The table below lists the effective electron mass and elastic constant C13 of 6 crystals of four elements, all calculated with r2SCAN in the unnamed plane-wave code.

```
crystal     structure  electron mass (mₑ)  C13 (GPa)
ZnAlSbSe          R3m               0.134       30.9
Cd5HgSe3S3       P3m1               0.086       39.6
ZnAlPSe           R3m               0.359       41.2
AlGaInP3         P3m1               0.153       41.5
Lu2AlGaO6          R3               0.397       85.7
Cs2TaNbO6      P4/mmm               0.446       99.5
```

The effective electron mass is largest for Cs2TaNbO6, at 0.446 mₑ, and smallest for Cd5HgSe3S3, at 0.086 mₑ. On the whole, a higher elastic constant C13 goes along with a larger effective electron mass in this set. The trend breaks for Cd5HgSe3S3 relative to ZnAlSbSe, where a higher elastic constant C13 (39.6 GPa rather than 30.9 GPa) comes with an effective electron mass that is smaller, namely 0.086 mₑ rather than 0.134 mₑ. ZnAlPSe and AlGaInP3 have nearly the same elastic constant C13 (41.2 GPa and 41.5 GPa), yet their effective electron mass differs clearly, at 0.359 mₑ and 0.153 mₑ. The 3 crystals that contain selenium have a mean effective electron mass of 0.193 mₑ, against 0.332 mₑ for the rest.